**Calculated mean nearest-neighbour distance and band gap of crystals of space group Cm**

Given below are mean nearest-neighbour distance and band gap of 11 crystals of space group Cm, as calculated with PBEsol using the unnamed plane-wave code.

```
crystal        mean nearest-neighbour distance (Å)  band gap (eV)
GeSnTe2                                       2.93          0.225
MgInAgSe3                                     2.57          0.160
GaInSbP                                       2.49          0.000
Hf2CoPt3Si4                                   2.40          0.000
Cu2HgSnTeSeS2                                 2.40          0.000
Al2GaBSb2As2                                  2.33          0.148
Zr8C3N5                                       2.28          0.000
Mg5ZnO6                                       2.01          2.620
CaZn3O4                                       1.99          1.323
ScGa3O6                                       1.92          2.781
InB3P2N2                                      1.68          0.000
```

The mean nearest-neighbour distance and the band gap vary independently of each other in this set, as far as can be seen. The 3 crystals that contain oxygen have a mean band gap of 2.241 eV, the others a mean of 0.067 eV. Similar mean nearest-neighbour distance does not imply similar band gap, as shown by Mg5ZnO6 (2.01 Å, 2.620 eV) and CaZn3O4 (1.99 Å, 1.323 eV).